This entry gives Poisson's ratio, maximum zone-centre phonon frequency without LO shift and Debye temperature for 10 crystals that contain nickel. The values come from PBEsol calculations in the unnamed code.

```
crystal                Poisson's ratio  max. phonon at Γ, no LO shift (cm⁻¹)  elastic Debye temperature (K)
Fe5Ni4Pt (P4/mmm)               0.2897                                   295                            476
NiPd2Sn (P4/mmm)                0.3218                                   224                            350
Ta2CoNi (Pmmm)                  0.3843                                   229                            283
Li2NiO2 (Immm)                  0.2810                                   617                            599
NiCuPdSn (Pmmm)                 0.3413                                   232                            334
Al3NiCu (P3m1)                  0.2247                                   386                            583
CoNiSn2 (P4/mmm)                0.4235                                   187                            206
Al4CoNi2Cu (Pmmm)               0.3054                                   373                            511
Al3NiPtRu (P4mm)                0.3021                                   407                            441
InNiSb (half-Heusler)           0.3277                                   163                            263
```

There is a tendency here. Crystals with a higher Debye temperature usually have a lower Poisson's ratio. Ta2CoNi goes against this: its Debye temperature is higher than that of InNiSb (283 K against 263 K), yet its Poisson's ratio is higher (0.3843 against 0.3277). The Poisson's ratio of CoNiSn2 is 0.4235, the highest here. The Poisson's ratio of Al3NiCu is 0.2247, the lowest here.